Band gap, density and volume per atom across crystals of space group I-4

Using SIESTA 5.4.2 and optB88-vdW, the band gap, density and volume per atom were calculated for 6 crystals of space group I-4, as listed in the table below. Not every crystal here has necessarily been made. Calculations like these cannot tell which ones can be, and some exist only on paper.

| crystal | band gap (eV) | density (g/cm³) | volume per atom (Å³) |
|---|---|---|---|
| Hg2GeSe4 | 0.258 | 6.663 | 28.1 |
| MgHgGeSe4 | 0.685 | 5.281 | 27.6 |
| Ba2SiGeN4 | 2.416 | 5.747 | 15.6 |
| Sr2SiGeN4 | 3.266 | 4.889 | 14.1 |
| Mg2SiGeN4 | 3.275 | 3.693 | 11.5 |
| Ca2SiGeN4 | 3.565 | 3.829 | 12.8 |

The volume per atom ranges from 11.5 Å³ for Mg2SiGeN4 up to 28.1 Å³ for Hg2GeSe4. The volume per atom mostly falls as the band gap rises. Ca2SiGeN4 does not fit this tendency. Its band gap is larger than that of Mg2SiGeN4 (3.565 eV against 3.275 eV), yet its volume per atom is larger (12.8 Å³ against 11.5 Å³). In the series Mg2SiGeN4 11.5 Å³, Ca2SiGeN4 12.8 Å³, Sr2SiGeN4 14.1 Å³, Ba2SiGeN4 15.6 Å³, only one element changes, moving down its group, and the volume per atom goes up at every step.